### Calculated net spin moments per atom of crystals that contain oxygen

Calculated net spin moments per atom (method LDA, code FLEUR MaX-R8.1) are tabulated for 13 crystals that contain oxygen. Geometries were taken from a prior relaxation with PBEsol. The column for mean atomic mass is derived from the formula alone.

```
crystal            structure  net moment per atom (μB)  mean atomic mass (u)
GdOF                    R-3m                      2.33                 64.08
Fe2Ni2O                 Cmmm                      1.43                 49.02
YScMn2O6               P-3m1                      0.75                 33.97
SrFeO3      cubic perovskite                      0.67                 38.29
VAgSeO                  Pmm2                      0.42                 63.45
PrO2                fluorite                      0.33                 57.64
MoTeO4                  Cmmm                      0.30                 47.92
Sr2RuSnO6              Fm-3m                      0.20                 49.10
BaRuO3      cubic perovskite                      0.19                 57.28
La3Al2FeO9            P4/mmm                      0.15                 44.70
HfTi2VO8                Cmmm                      0.08                 37.76
TiRuPb2O6               I4/m                      0.00                 65.93
VO                 rock salt                      0.00                 33.47
```

Net spin moment per atom and mean atomic mass show no consistent trend with respect to each other here.